Calculated substitution energy and distance to the site's neighbours are given for 11 point defects in crystals that contain selenium. The calculations used PET-OMat-S and were run in UPET 0.3.1.

| crystal | crystal structure | defect | substitution energy (eV) | mean distance to neighbours (Å) |
|---|---|---|---|---|
| Nb3Se4 | P6_3/m | Br-doped, cell of 42 atoms | 1.12 | 2.83 |
| GeSe | – | Sb-doped, sheet, cell of 36 atoms | 1.31 | 2.80 |
| SnPb5Se6 | P2/m | Al-doped, cell of 24 atoms | 0.32 | 2.69 |
| Sn3Se5S | – | P-doped, sheet, cell of 27 atoms | 1.61 | 2.60 |
| Mg2Cd3Se5 | I-4m2 | As-doped, cell of 50 atoms | 1.62 | 2.59 |
| CrAgSeS | R3m | As-doped, cell of 28 atoms | 0.80 | 2.56 |
| Sn2Se3S | – | V-doped, sheet, cell of 36 atoms | −0.55 | 2.55 |
| MgCdSeS | Pmm2 | P-doped, cell of 32 atoms | 2.25 | 2.48 |
| MgZnSe2 | P3m1 | Cu-doped, cell of 36 atoms | 1.29 | 2.47 |
| GaSe | – | As-doped, sheet, cell of 36 atoms | 1.23 | 2.44 |
| Cu2GeSe2S | Imm2 | Ga-doped, cell of 30 atoms | −0.91 | 2.42 |

No clear relation between the distance to the site's neighbours and the substitution energy is apparent in this table. With almost equal distances to the site's neighbours, 2.56 Å for As-doped CrAgSeS and 2.55 Å for V-doped Sn2Se3S, the two crystals differ clearly in substitution energy, at 0.80 eV and −0.55 eV. The defects carry no charge, and the atoms added or removed are exchanged with the pure elements.